The table lists the defect formation energy and density of states near the Fermi level of 7 point defects in crystals that contain rhenium. All values were calculated with r2SCAN in VASP.

| crystal | crystal structure | defect | defect formation energy (eV) | DOS within 0.4 eV of the Fermi level (states/eV per atom) |
|---|---|---|---|---|
| HfReSi | P-62m | Hf-on-Re antisite, cell of 27 atoms | 1.7 | 0.34 |
| ReMoTe2S2 | Imm2 | Re vacancy, cell of 23 atoms | 2.4 | 0.38 |
| ZrReSi | P-62m | Re vacancy, cell of 26 atoms | 2.4 | 0.35 |
| ReB2 | P6_3/mmc | B-on-Re antisite, cell of 54 atoms | 6.7 | 0.20 |
| Re3SnTe4S4 | R3m | Sn-on-Te antisite (next to 2 Re and 1 Sn), cell of 24 atoms | 0.9 | 0.40 |
| HfRe2 | P6_3/mmc | Re-on-Hf antisite, cell of 36 atoms | 1.3 | 0.78 |
| TiReSi | P-62m | Re-on-Si antisite (6-fold site), cell of 27 atoms | 3.9 | 0.34 |

The highest density of states near the Fermi level in the table belonged to the Re-on-Hf antisite in HfRe2 (0.78 states/eV per atom), the lowest to the B-on-Re antisite in ReB2 (0.20 states/eV per atom). In most pairs of crystals, the one with the higher defect formation energy had the lower density of states near the Fermi level. The Re vacancy in ReMoTe2S2 and the Hf-on-Re antisite in HfReSi did not fit this. The defect formation energy of the Re vacancy in ReMoTe2S2 was higher (2.4 eV against 1.7 eV), but its density of states near the Fermi level, 0.38 states/eV per atom, was higher than the 0.34 states/eV per atom of the Hf-on-Re antisite in HfReSi.

Only neutral defects were considered, and each energy assumes that atoms were exchanged with the pure elements.